For 8 crystals that contain indium we collect here the minimum direct gap and mean nearest-neighbour distance, obtained from calculations with BLYP in SIESTA 5.4.2. The mean atomic mass is not a result of the calculations. It follows directly from the chemical formula.

```
crystal    structure  minimum direct gap (eV)  mean nearest-neighbour distance (Å)  mean atomic mass (u)
InHO            Fddd                      2.1                                 2.08                  43.9
GaInCu2O4       Pnnm                      0.3                                 1.95                  47.0
ScInN2            Cm                      1.4                                 2.30                  46.9
MgZnIn4O8      F-43m                      1.3                                 2.13                  48.4
ZnIn4CdO8      F-43m                      0.9                                 2.19                  54.6
GaInO3           R-3                      1.2                                 2.05                  46.5
MgZrInIr       F-43m                      1.1                                 2.92                 105.6
InF3       ReO3 type                      3.5                                 2.11                  43.0
```

In this set, no crystal exceeds InF3 in minimum direct gap (3.5 eV), and none falls below GaInCu2O4 (0.3 eV). There is a general tendency for the mean atomic mass to be lower where the minimum direct gap is larger. One exception is MgZrInIr: its minimum direct gap of 1.1 eV is larger than that of GaInCu2O4 (0.3 eV), but its mean atomic mass, 105.6 u, is higher than the 47.0 u of GaInCu2O4.